The table lists the change in volume per atom, substitution energy and distance to the site's neighbours of 8 phosphorus-doped crystals, which we calculate with rev-vdW-DF2 in Quantum ESPRESSO 7.5.

```
crystal,crystal structure,defect,change in volume (%),substitution energy (eV),mean distance to neighbours (Å)
Mo2Te3S,P3m1,"P-doped, cell of 24 atoms",-0.49,1.168,2.445
TaWSe4,P-6m2,"P-doped, cell of 24 atoms",-0.52,1.296,2.440
WS2,P6_3/mmc,"P-doped, cell of 24 atoms",-0.80,1.835,2.426
WMo3Te6Se2,P-6m2,"P-doped, cell of 36 atoms",-1.06,0.923,2.435
WMoTe2SeS,P3m1,"P-doped, cell of 24 atoms",-1.48,0.924,2.411
Pt3Se5S,Cm,"P-doped, cell of 27 atoms",-1.73,0.223,2.422
TiPtTe2Se2,Pm,"P-doped, cell of 24 atoms",-3.16,0.870,2.455
PdPtSe4,P2_1/c,"P-doped, cell of 24 atoms",-6.74,-0.137,2.369
```

With -0.49 %, P-doped Mo2Te3S tops the table in change in volume per atom, and P-doped PdPtSe4 comes last with -6.74 %. The substitution energy mostly increases along with the change in volume per atom: a larger change in volume per atom usually comes with a higher substitution energy. P-doped Mo2Te3S departs from this trend: its change in volume per atom is larger than that of P-doped WS2 (-0.49 % against -0.80 %), yet its substitution energy is lower (1.168 eV against 1.835 eV). Separating the 3 crystals that contain platinum from the rest gives mean values of change in volume per atom of -3.88 % and -0.87 %, respectively. The defect energies describe neutral defects, with atoms exchanged with the pure elements.